## Density and volume per atom of crystals of space group Cmcm

This table covers 7 crystals of space group Cmcm. Listed are density and volume per atom, calculated at the optB88-vdW level with SIESTA.

```
crystal,density (g/cm³),volume per atom (Å³)
K2CuAs,3.283,27.396
Na2AuAs,5.791,22.785
AuPd2,13.940,16.272
Pt,20.342,15.925
NaLiCrO4,2.728,12.690
Ti3N2O3,3.919,11.632
MgZnHF3,3.731,10.954
```

Knowing density gives no clear indication of volume per atom for these crystals. Density equals mean atomic mass over volume per atom. For mass in u and volume in Å³, the factor 1.6605 converts the ratio to g/cm³. At the top of the volume per atom range is K2CuAs with 27.396 Å³. At the bottom is MgZnHF3 with 10.954 Å³.